# Films with (11-20) faces that contain oxygen: mean nearest-neighbour distance and band gap

I calculated the mean nearest-neighbour distance and band gap for 10 films with (11-20) faces that contain oxygen with PBE, using VASP, and list the results below.

| crystal | crystal structure | film | mean nearest-neighbour distance (Å) | band gap (eV) |
|---|---|---|---|---|
| BaCO3(11-20) | R3m | 8.1 Å | 1.59 | 3.77 |
| MgBeO2(11-20) | P3m1 | 9.1 Å | 1.68 | 3.48 |
| LiO(11-20) | P6_3/mmc | 6.3 Å | 1.74 | 2.26 |
| MgSiO3(11-20) | R3c | 4.9 Å | 1.79 | 3.21 |
| ZnO(11-20) | wurtzite | 6.6 Å | 1.93 | 1.43 |
| Li2TaSbO6(11-20) | R-3 | 7.8 Å | 1.93 | 2.05 |
| MgPtO2(11-20) | R-3m | 7.4 Å | 1.95 | 0.00 |
| CoPdSeO(11-20) | R3m | 9.5 Å | 2.02 | 0.00 |
| Mg3ZnO4(11-20) | R-3m | 4.5 Å | 2.06 | 0.59 |
| LaLuO3(11-20) | – | 8 Å, La at the surface | 2.18 | 2.80 |

On the whole, the mean nearest-neighbour distance falls as the band gap rises, though not for every pair. The tendency does not hold for LaLuO3(11-20) and ZnO(11-20). Although LaLuO3(11-20) has the larger band gap, 2.80 eV compared with 1.43 eV, its mean nearest-neighbour distance of 2.18 Å is larger than the 1.93 Å of ZnO(11-20). At the top end of mean nearest-neighbour distance is LaLuO3(11-20) with 2.18 Å. At the bottom end is BaCO3(11-20) with 1.59 Å.